I ran PBEsol calculations in VASP 6.6.1 for 6 crystals that contain carbon, and the table gives the resulting density of states near the Fermi level, mean nearest-neighbour distance, Fermi velocity and formation energy.

```
crystal     structure  DOS within 0.2 eV of the Fermi level (states/eV per atom)  mean nearest-neighbour distance (Å)  mean Fermi velocity (×10⁵ m/s)  formation energy (eV/atom)
V2SiC            R-3m                                                       0.96                                 2.15                            2.87                     -0.5213
ZnNi2C        Heusler                                                       0.76                                 2.33                            3.12                      0.8123
VAuGeC            R3m                                                       0.76                                 2.05                            2.80                      0.8906
TaCrCN           P3m1                                                       0.48                                 2.09                            2.82                     -0.4708
NiGeC    half-Heusler                                                       0.38                                 2.24                            5.54                      1.0171
GePbC2            R3m                                                       0.32                                 1.84                            6.40                      1.0000
```

On the whole, the formation energy runs against the density of states near the Fermi level: where the density of states near the Fermi level is higher, the formation energy is usually lower. This does not hold for VAuGeC and TaCrCN. Although the density of states near the Fermi level of VAuGeC is higher (0.76 states/eV per atom compared with 0.48 states/eV per atom), its formation energy is higher (0.8906 eV/atom compared with -0.4708 eV/atom).

At the upper end of the density of states near the Fermi level values is V2SiC with 0.96 states/eV per atom. At the lower end is GePbC2 with 0.32 states/eV per atom. Averaged over the 3 crystals that contain germanium, the density of states near the Fermi level is 0.49 states/eV per atom. For the rest of the table the mean is 0.73 states/eV per atom.